This table holds calculated density and band gap for 6 crystals that contain oxygen. The calculations used PBEsol and were run in GPAW. The mean atomic mass in the table is not a result of the calculations. It follows from the formula of each crystal.

| crystal | structure | density (g/cm³) | mean atomic mass (u) | band gap (eV) |
|---|---|---|---|---|
| NaLiBi2O6 | R3 | 7.169 | 54.39 | 0.71 |
| BaNbAl2O6 | R32 | 5.829 | 38.02 | 0.00 |
| TiSn2O6 | C222 | 3.236 | 42.36 | 2.95 |
| CuAuO2 | R-3m | 8.499 | 73.13 | 0.00 |
| MgSc2GeO6 | P4/mmm | 4.581 | 28.28 | 0.91 |
| Ba2TiTaO6 | Fm-3m | 7.567 | 59.95 | 0.00 |

The density and the mean atomic mass tend to move together in this set: crystals with a higher density usually have a higher mean atomic mass. An exception to this is BaNbAl2O6. Its density (5.829 g/cm³) is higher than that of TiSn2O6 (3.236 g/cm³), yet its mean atomic mass (38.02 u) is lower than the 42.36 u of TiSn2O6. Density is mean atomic mass over volume per atom, so TiSn2O6 can be less dense than BaNbAl2O6 while having heavier atoms. Its atoms take up more room, 21.739 Å³ against 10.830 Å³.

I expect the band gaps from PBEsol to be smaller than measured ones, as is usual for this method.